## A table of formation energy, density and volume per atom for crystals that contain barium

Here we summarize PBE calculations in SIESTA 5.4.2 of the formation energy, density and volume per atom for 10 crystals that contain barium. The mean atomic mass is included for reference and follows from the formula, not from any calculation. Volumes from PBE tend to come out a little larger than measured ones, which makes the densities a little too low.

<table>
<tr><th>crystal</th><th>structure</th><th>mean atomic mass (u)</th><th>formation energy (eV/atom)</th><th>density (g/cm³)</th><th>volume per atom (Å³)</th></tr>
<tr><td>BaRh2</td><td>cubic Laves</td><td>114</td><td>-0.1665</td><td>9.105</td><td>20.9</td></tr>
<tr><td>BaSrBi3Sb3</td><td>P-4m2</td><td>152</td><td>-0.5067</td><td>7.845</td><td>32.2</td></tr>
<tr><td>BaSrAl2Pt2</td><td>Pmm2</td><td>112</td><td>-0.8073</td><td>6.997</td><td>26.5</td></tr>
<tr><td>BaZrHfSnO6</td><td>Fmm2</td><td>62</td><td>-3.0451</td><td>6.923</td><td>14.9</td></tr>
<tr><td>BaTi2PbO6</td><td>Amm2</td><td>54</td><td>-2.7912</td><td>6.790</td><td>13.1</td></tr>
<tr><td>Ba2NbAlO6</td><td>Fm-3m</td><td>49</td><td>-3.0258</td><td>6.235</td><td>13.1</td></tr>
<tr><td>BaSr3In4O10</td><td>P1</td><td>57</td><td>-2.2334</td><td>5.654</td><td>16.6</td></tr>
<tr><td>Ba2ScNbSe6</td><td>Fm-3m</td><td>89</td><td>-1.5527</td><td>5.215</td><td>28.2</td></tr>
<tr><td>Ba3Nb2O8</td><td>R-3m</td><td>56</td><td>-3.0130</td><td>5.158</td><td>18.0</td></tr>
<tr><td>BaLi2Si</td><td>Pmmn</td><td>45</td><td>-0.3353</td><td>2.982</td><td>25.0</td></tr>
</table>

The density is highest for BaRh2, with 9.105 g/cm³, and lowest for BaLi2Si, with 2.982 g/cm³. Crystals with a higher density mostly have a higher mean atomic mass as well, though the trend is not strict. Compare BaTi2PbO6 and Ba2ScNbSe6. The density is higher for BaTi2PbO6 (6.790 g/cm³ against 5.215 g/cm³), but the mean atomic mass of BaTi2PbO6 is lower (54 u against 89 u), contrary to the trend. The atoms of Ba2ScNbSe6 are heavier, yet it is the less dense of the two. The reason is that they take up more room: 28.2 Å³ per atom against 13.1 Å³ for BaTi2PbO6.